For 10 crystals with the rock-salt structure the calculated minimum direct gap and lattice parameter a are given below. The calculations used r2SCAN+D3(BJ) and were run in VASP. The mean atomic mass is not a calculated result. It follows directly from the formula.

```
crystal  minimum direct gap (eV)  mean atomic mass (u)  a (Å)
LaN                          0.2                  76.5  5.281
CdS                          2.4                  72.2  5.431
MgTe                         2.9                  76.0  5.901
CaTe                         3.0                  83.8  6.344
SrO                          3.8                  51.8  5.149
CaO                          4.6                  28.0  4.788
CsBr                         5.0                 106.4  7.259
CsCl                         5.6                  84.2  6.953
KF                           7.0                  29.0  5.286
LiCl                         7.7                  21.2  5.033
```

The largest lattice parameter a in the table belongs to CsBr (7.259 Å), the smallest to CaO (4.788 Å). There is a tendency for mean atomic mass and lattice parameter a to go up together, with some exceptions. The tendency does not hold for LaN and CdS. Although LaN has the higher mean atomic mass, 76.5 u compared with 72.2 u, its lattice parameter a of 5.281 Å is smaller than the 5.431 Å of CdS.